Crystals that contain iodine: calculated band gaps

We report the band gaps of 11 crystals that contain iodine, calculated at the HSE06@PBE level with GPAW. The crystal structures were relaxed beforehand with PBE+D3(BJ). The mean atomic mass comes from the formula alone and needs no calculation.

| crystal | structure | mean atomic mass (u) | band gap (eV) |
|---|---|---|---|
| K3HI2 | P4/mmm | 62.02 | 4.51 |
| LiIO4 | I4_1/a | 32.97 | 3.63 |
| MgPb3I8 | P2/m | 138.43 | 3.03 |
| PbI2 | CdI2 type | 153.67 | 2.80 |
| LiBiI4 | C2/m | 120.59 | 2.70 |
| Au2IBr | I4_1md | 150.19 | 2.47 |
| BiIO | P4/nmm | 117.29 | 2.34 |
| Sn2I3Br | P3m1 | 116.34 | 2.28 |
| InSbI6 | R3 | 124.75 | 1.98 |
| Sb4Se3SI4 | Pm | 105.30 | 1.92 |
| Mg2SbI | R3m | 74.32 | 0.99 |

The band gap ranges from 0.99 eV for Mg2SbI to 4.51 eV for K3HI2. We find no clear connection between the mean atomic mass and the band gap in this set. On average, the band gap is 1.63 eV for the 3 crystals that contain antimony and 2.97 eV for the others.